# Table of computed net spin moments per atom for crystals of space group Cmmm

We compute the net spin moments per atom of 6 crystals of space group Cmmm with PBE, using GPAW, and collect the results in the table below. A preceding relaxation with PBEsol provides the crystal structures used here. We derive the mean atomic mass from each formula, independently of the calculations.

| crystal | mean atomic mass (u) | net moment per atom (μB) |
|---|---|---|
| MnAg3 | 94.6 | 1.01 |
| MnAu3 | 161.5 | 1.06 |
| MnCu3 | 61.4 | 0.88 |
| Co2NiRu | 69.4 | 0.85 |
| TaMnGa2 | 93.8 | 0.65 |
| Ti3VO8 | 26.9 | 0.08 |

A larger net spin moment per atom mostly goes with a higher mean atomic mass in this set. MnCu3 and TaMnGa2 illustrate a departure: the net spin moment per atom is 0.88 μB for MnCu3 and 0.65 μB for TaMnGa2, but the mean atomic mass of MnCu3 (61.4 u) is lower than that of TaMnGa2 (93.8 u). The series MnCu3 0.88 μB, MnAg3 1.01 μB, MnAu3 1.06 μB differs in one element only, taken down a group, and shows a net spin moment per atom that rises throughout. The table spans net spin moment per atom values between 0.08 μB, for Ti3VO8, and 1.06 μB, for MnAu3.